Defect formation energy and gap between filled and empty levels of point defects in crystals that contain oxygen

Listed below are 10 point defects in crystals that contain oxygen with their defect formation energy and gap between filled and empty levels, as obtained from r2SCAN calculations in VASP 6.6.1.

```
crystal	crystal structure	defect	defect formation energy (eV)	gap between filled and empty levels (eV)
ScZn3GaO6	R3m	Ga-on-Zn antisite (site 3 of 3), cell of 33 atoms	0.4	0.000
Li2TaNbO6	R3	Li vacancy (site 1 of 2), cell of 39 atoms	5.6	0.000
TaInO4	P2/c	Cu interstitial, cell of 25 atoms	4.3	0.000
HfO2	Pca2_1	H interstitial, cell of 25 atoms	3.2	0.000
ScBiSO2	P-6m2	Sc vacancy, cell of 29 atoms	10.4	0.000
MgZnCdO3	P3m1	O vacancy (next to 3 Mg and 1 Zn), cell of 35 atoms	5.7	0.164
Zn2CdO3	Cmc2_1	Cd interstitial, cell of 25 atoms	3.5	0.457
YAlO3	R32	Y vacancy, cell of 39 atoms	11.3	0.587
WO3	Cmcm	H interstitial, cell of 33 atoms	2.3	1.504
ScAl3O6	Cm	O vacancy (next to 1 Al and 2 Sc), cell of 29 atoms	6.9	1.574
```

From these values, no systematic dependence of the defect formation energy on the gap between filled and empty levels can be identified.